Calculations with PBE in VASP 6.6.1 provided the volume per atom and density of 11 crystals of three elements, which are summarized in the table below. The mean atomic mass requires no calculation of the crystal. It is obtained from the formula alone. Volumes from PBE tend to be slightly larger than measured, so the densities come out slightly too low.

```
crystal,structure,mean atomic mass (u),volume per atom (Å³),density (g/cm³)
ScAl5N6,Pmmm,22,9.0,4.05
K2NbO3,P-6m2,37,18.6,3.26
Ca3Zr2N,P-3m1,53,24.2,3.63
MgCd3O4,P4/mmm,53,12.8,6.88
CdSeS3,R32,58,23.1,4.13
Ga2Sn2O3,P4mm,61,20.0,5.05
Sc2As3Se3,Pmmm,69,21.0,5.46
SiSn2Se4,I4/mmm,83,25.1,5.51
OsB2Sb3,P-4m2,96,20.6,7.74
Hf3Si2F,P-6m2,102,17.2,9.81
TbOsB,P6_3/mmc,120,16.7,11.95
```

At the upper end of the volume per atom column stands SiSn2Se4 with 25.1 Å³. At the lower end stands ScAl5N6 with 9.0 Å³. No clear connection between the density and the volume per atom can be seen in these data. Density is the mean atomic mass divided by the volume per atom. With the mass in u and the volume in Å³, multiplying the ratio by 1.6605 gives the density in g/cm³. If the table is split into the 3 crystals that contain selenium and the remainder, the mean volume per atom is 23.1 Å³ in the first group and 17.4 Å³ in the second. ScAl5N6 and CdSeS3 have nearly the same density (4.05 g/cm³ and 4.13 g/cm³), but their volume per atom differs clearly: 9.0 Å³ against 23.1 Å³.